The table covers 8 crystals that contain lanthanum. For each one it lists the mean nearest-neighbour distance, density, Fermi velocity and c-axis product of resistivity and mean free path, as calculated in the unnamed plane-wave code with r2SCAN.

| crystal | structure | mean nearest-neighbour distance (Å) | density (g/cm³) | mean Fermi velocity (×10⁵ m/s) | c-axis product of resistivity and mean free path (×10⁻¹⁶ Ω m²) |
|---|---|---|---|---|---|
| La2C | R-3m | 2.5997 | 5.68 | 4.06 | 34.5 |
| LaRu2 | P6/mmm | 2.7021 | 8.29 | 3.47 | 25.1 |
| La2CdCu | P4/mmm | 3.2173 | 6.96 | 3.63 | 15.6 |
| La2CuAg | P4/mmm | 3.1896 | 7.21 | 4.21 | 15.5 |
| La2CuPd | P4/mmm | 3.1636 | 7.60 | 4.40 | 12.7 |
| LaC2 | I4/mmm | 1.7395 | 5.26 | 7.49 | 9.8 |
| LaN2 | I4/mmm | 1.6940 | 6.39 | 4.71 | 6.0 |
| LaO2 | I4/mmm | 2.1436 | 6.93 | 5.41 | 4.1 |

A higher Fermi velocity usually goes with a smaller c-axis product of resistivity and mean free path in this table. This is a tendency, and it has exceptions. The tendency does not hold everywhere. Take La2C and LaRu2: La2C has the higher Fermi velocity, 4.06 ×10⁵ m/s against 3.47 ×10⁵ m/s, but its c-axis product of resistivity and mean free path of 34.5 ×10⁻¹⁶ Ω m² is larger than the 25.1 ×10⁻¹⁶ Ω m² of LaRu2.